Computed maximum atomic spin moment and formation energy of selected crystals that contain nickel

For 8 crystals that contain nickel, the table reports the maximum atomic spin moment and formation energy, computed at the PBE+U level in VASP.

```
crystal              max. spin moment of an atom (μB)  formation energy (eV/atom)
Gd3NiIr (C2/m)                                   7.03                      −0.517
Li5Fe2Ni3O10 (P-1)                               3.81                      −1.682
Cr2Fe3NiO8 (C2/m)                                4.27                      −1.876
Nb2Mn2Ni2O9 (P-3c1)                              4.56                      −2.297
LiCoNiF6 (P4_2nm)                                3.26                      −2.494
CsK2Ni3F9 (R-3m)                                 1.83                      −2.626
K2FeNiF6 (Pbam)                                  3.76                      −2.744
KHf2NiF11 (C2/m)                                 1.86                      −3.683
```

A higher formation energy goes, for most of the crystals, with a larger maximum atomic spin moment. Li5Fe2Ni3O10 and Nb2Mn2Ni2O9 run against the tendency: with a formation energy of −1.682 eV/atom against −2.297 eV/atom, Li5Fe2Ni3O10 has the higher formation energy, whereas its maximum atomic spin moment, 3.81 μB against 4.56 μB, is smaller. Averaged over the 4 crystals that contain fluorine, the formation energy is −2.887 eV/atom, while the remaining crystals average −1.593 eV/atom. Of the crystals listed, Gd3NiIr has the highest formation energy (−0.517 eV/atom) and KHf2NiF11 the lowest (−3.683 eV/atom).